A table of volumes per atom for crystals of two elements

We calculated the volumes per atom of 10 crystals of two elements using r2SCAN+rVV10 as implemented in the unnamed plane-wave code. The table below collects the values. No calculation was needed for the mean atomic mass, which followed from each formula.

```
crystal     structure  volume per atom (Å³)  mean atomic mass (u)
KBr         rock salt                  35.0                  59.5
SnSe2    2H-MoS2 type                  25.0                  92.2
SiSe          WC type                  19.9                  53.5
BBi         NiAs type                  18.5                 109.9
WS2          P6_3/mmc                  18.1                  82.7
HfO2        CdI2 type                  13.7                  70.2
SnH2           rutile                  13.7                  40.2
BAs       zinc blende                  13.6                  42.9
Al2O3            C2/c                  11.4                  20.4
Si3N4           P-43m                   9.8                  20.0
```

Broadly, the crystals with the larger volumes per atom were also those with the higher mean atomic masses. The tendency did not hold for KBr and BBi. Although KBr had the larger volume per atom, 35.0 Å³ against 18.5 Å³, its mean atomic mass was lower (59.5 u against 109.9 u). The expected order also failed to hold for SiSe and WS2. It was SiSe that had the larger volume per atom, 19.9 Å³ against 18.1 Å³, but the mean atomic mass of SiSe was lower, 53.5 u against 82.7 u for WS2. At one end of the range was KBr, with a volume per atom of 35.0 Å³. At the other was Si3N4, with 9.8 Å³.